Calculated minimum direct gap and volume per atom of crystals of space group P4/mmm that contain chlorine

Using SIESTA 5.4.2 with AM05, we calculated the minimum direct gap and volume per atom of 7 crystals of space group P4/mmm that contain chlorine. The results are tabulated here. The formula alone determines the mean atomic mass listed in the table.

| crystal | minimum direct gap (eV) | volume per atom (Å³) | mean atomic mass (u) |
|---|---|---|---|
| CsPbICl2 | 1.495 | 41.499 | 107.58 |
| Cs2PdCl4 | 1.798 | 35.712 | 73.43 |
| Rb2CdPbCl6 | 2.520 | 33.006 | 70.32 |
| Rb2PdCl4 | 1.701 | 31.724 | 59.88 |
| K2PdCl4 | 1.581 | 28.676 | 46.63 |
| KCuCl2 | 1.151 | 23.536 | 43.39 |
| Li2ClF | 6.593 | 13.177 | 17.08 |

Across the set, minimum direct gap spans 1.151 eV (KCuCl2) to 6.593 eV (Li2ClF). No clear relation between minimum direct gap and volume per atom is apparent in this table. The series K2PdCl4 1.581 eV, Rb2PdCl4 1.701 eV, Cs2PdCl4 1.798 eV shows minimum direct gap growing with every step down the group.